Using SevenNet 0.13.0 with SevenNet-l3i5, we computed the substitution energy and change in volume per atom of 12 point defects in crystals that contain barium, and the table reports the results.

```
crystal,crystal structure,defect,substitution energy (eV),change in volume (%)
Ba2TaSnO6,P4/mmm,"Sb-doped, cell of 40 atoms",0.7,1.743
BaSrCa2N2Cl2,R3m,"Te-doped, cell of 32 atoms",2.3,2.977
Ba2NaTa3O9,P-3m1,"S-doped, cell of 30 atoms",3.5,2.603
BaSrZrTiO6,F-43m,"Bi-doped, cell of 40 atoms",7.3,3.270
BaPtP,P2_13,"Te-doped, cell of 24 atoms",0.0,4.502
Ba2LaSbO6,R-3,"Zn-doped, cell of 40 atoms",6.8,-2.858
Ba2Zr7O16,R-3,"Ta-doped, cell of 25 atoms",1.7,-1.353
BaH2,fluorite,"Sr-doped, cell of 48 atoms",0.1,-2.287
BaBiO3,R-3,"P-doped, cell of 30 atoms",4.3,3.361
Ba3ZrTi2O9,Cmm2,"N-doped, cell of 30 atoms",5.0,0.452
Ba2CuO3,Immm,"N-doped, cell of 30 atoms",4.0,0.487
BaSrTi2O6,Amm2,"F-doped, cell of 30 atoms",-0.8,-0.284
```

No systematic connection between the change in volume per atom and the substitution energy is apparent in these results. The change in volume per atom ranges from -2.858 % for Zn-doped Ba2LaSbO6 to 4.502 % for Te-doped BaPtP. The defects are neutral, and their energies are given for atoms exchanged with the pure elements.